# Computed elastic constant C12, elastic constant C11 and transverse speed of sound of crystals of three elements

All values in the table below are results of calculations with SevenNet-l3i5 in SevenNet. They give the elastic constant C12, elastic constant C11 and transverse speed of sound of 13 crystals of three elements.

<table>
<tr><th>crystal</th><th>C12 (GPa)</th><th>C11 (GPa)</th><th>transverse speed of sound (km/s)</th></tr>
<tr><td>Ta3AlC (Pm-3m)</td><td>143.2</td><td>453</td><td>2.43</td></tr>
<tr><td>TaCo6W (P-6m2)</td><td>249.5</td><td>403</td><td>2.46</td></tr>
<tr><td>Al2Co3Cu3 (R-3m)</td><td>145.6</td><td>300</td><td>2.33</td></tr>
<tr><td>NiPtRu2 (P4/mmm)</td><td>222.2</td><td>288</td><td>2.24</td></tr>
<tr><td>LiBiO2 (R-3m)</td><td>75.7</td><td>147</td><td>1.53</td></tr>
<tr><td>AlNiAg (R3m)</td><td>105.7</td><td>140</td><td>1.96</td></tr>
<tr><td>MgScCu2 (Heusler)</td><td>78.7</td><td>134</td><td>2.49</td></tr>
<tr><td>Mn4SeS3 (P3m1)</td><td>60.7</td><td>86</td><td>1.96</td></tr>
<tr><td>LiAu3O2 (R-3m)</td><td>56.5</td><td>80</td><td>0.94</td></tr>
<tr><td>In3SbP2 (I-4m2)</td><td>24.2</td><td>79</td><td>2.20</td></tr>
<tr><td>Rb2Pb3Bi (R-3m)</td><td>19.4</td><td>34</td><td>0.96</td></tr>
<tr><td>NaEuTl2 (P4/mmm)</td><td>19.8</td><td>32</td><td>1.04</td></tr>
<tr><td>NaEuCd2 (P4/mmm)</td><td>12.3</td><td>24</td><td>1.22</td></tr>
</table>

- The elastic constant C12 and the transverse speed of sound tend to rise together across the table.
- A counterexample is provided by NiPtRu2 and MgScCu2. The elastic constant C12 is 222.2 GPa for NiPtRu2 and 78.7 GPa for MgScCu2, so that of NiPtRu2 is higher. The transverse speed of sound is 2.24 km/s for NiPtRu2 and 2.49 km/s for MgScCu2, so that of NiPtRu2 is lower.
- Likewise, LiBiO2 has a higher elastic constant C12 than In3SbP2, at 75.7 GPa compared with 24.2 GPa, but the transverse speed of sound of LiBiO2 (1.53 km/s) is lower than that of In3SbP2 (2.20 km/s).
- The highest transverse speed of sound in the table belongs to MgScCu2, with 2.49 km/s, and the lowest to LiAu3O2, with 0.94 km/s.
- A mean transverse speed of sound of 2.24 km/s is found for the 3 crystals that contain aluminium, and one of 1.70 km/s for the rest.